Listed below are 12 crystals of three elements together with their mean nearest-neighbour distance and density. These quantities were computed with PBEsol, and the calculations were run in Quantum ESPRESSO 7.5.

| crystal | structure | mean nearest-neighbour distance (Å) | density (g/cm³) |
|---|---|---|---|
| ScNi2Si2 | I4/mmm | 2.3815 | 5.36 |
| Al2Ni2Cu | P3m1 | 2.3671 | 6.01 |
| CaAg2Pt3 | Cmmm | 2.7210 | 12.42 |
| CdPtF6 | R-3 | 1.9798 | 6.31 |
| Zn2SiO4 | I-42d | 1.7347 | 4.67 |
| ZnGeO3 | C2/c | 1.8074 | 5.54 |
| Ta2WN3 | P3 | 2.0533 | 14.74 |
| NbMoN2 | P4/mmm | 2.1661 | 8.85 |
| ScZr3Ru4 | Im-3m | 2.7847 | 9.03 |
| VAlO4 | Cmcm | 1.7378 | 3.64 |
| TlAuPd2 | Pm-3m | 2.7857 | 15.14 |
| HfCoW | Fmmm | 2.5427 | 15.51 |

Among the crystals in the table, TlAuPd2 has the largest mean nearest-neighbour distance, at 2.7857 Å, and Zn2SiO4 has the smallest mean nearest-neighbour distance, at 1.7347 Å. The mean nearest-neighbour distance and the density vary largely in the same direction: a larger mean nearest-neighbour distance usually coincides with a higher density. A counterexample is provided by ScNi2Si2 and CdPtF6. With a mean nearest-neighbour distance of 2.3815 Å, ScNi2Si2 exceeds the 1.9798 Å of CdPtF6 in this respect, yet its density is lower: 5.36 g/cm³, as opposed to 6.31 g/cm³ for CdPtF6.